For 16 films that contain cadmium, ionisation energy, band gap and electron affinity were computed at the PBE0@PBE level using GPAW 26.7.0 and are summarized in the table. The calculations used structures relaxed at the PBEsol level.

| crystal | crystal structure | film | ionisation energy (eV) | band gap (eV) | electron affinity (eV) |
|---|---|---|---|---|---|
| Cd2TeSe(11-20) | P3m1 | 4.4 Å | 6.6 | 3.65 | 2.933 |
| MgZn2CdTe4(010) | Cm | 4.4 Å | 6.3 | 3.84 | 2.510 |
| Na2CdSnSe4(010) | C2/m | 4.0 Å | 6.6 | 3.65 | 2.939 |
| Be2CdHgS4(11-20) | P3m1 | 3.7 Å | 7.1 | 4.13 | 2.980 |
| CdSe(11-20) | wurtzite | 4.3 Å | 6.9 | 3.69 | 3.171 |
| MgCdSe2(110) | I-42d | 17.0 Å | 7.0 | 3.39 | 3.623 |
| MgCdTe2(110) | I-42d | 11.4 Å | 6.4 | 3.33 | 3.054 |
| CdF2(110) | fluorite | 9.5 Å | 9.4 | 5.77 | 3.627 |
| Zn3CdO4(010) | Cm | 5.0 Å | 7.7 | 3.63 | 4.059 |
| Cd4HgTe5(100) | I-4 | 10.3 Å | 6.0 | 2.36 | 3.607 |
| ZnCdTe2(110) | I-42d | 6.7 Å | 6.1 | 3.00 | 3.079 |
| Cd2As2SeO6(110) | – | 11 Å, Se at the surface | 7.5 | 3.56 | 3.943 |
| ZnCdSe2(010) | Cm | 4.1 Å | 7.0 | 4.02 | 2.959 |
| CdPbS2(10-10) | R-3m | 5.8 Å | 5.8 | 2.53 | 3.316 |
| CdZnS2(11-20) | P3m1 | 7.9 Å | 7.2 | 3.95 | 3.298 |
| ZnCd3HgTe5(010) | Cm | 4.5 Å | 6.1 | 3.28 | 2.812 |

In most cases the ionisation energy is higher where the band gap is larger. MgZn2CdTe4(010) deviates from this trend: its band gap (3.84 eV) exceeds that of MgCdSe2(110) (3.39 eV), yet its ionisation energy (6.3 eV) is lower than that of MgCdSe2(110) (7.0 eV). The band gap ranges from 2.36 eV for Cd4HgTe5(100) to 5.77 eV for CdF2(110).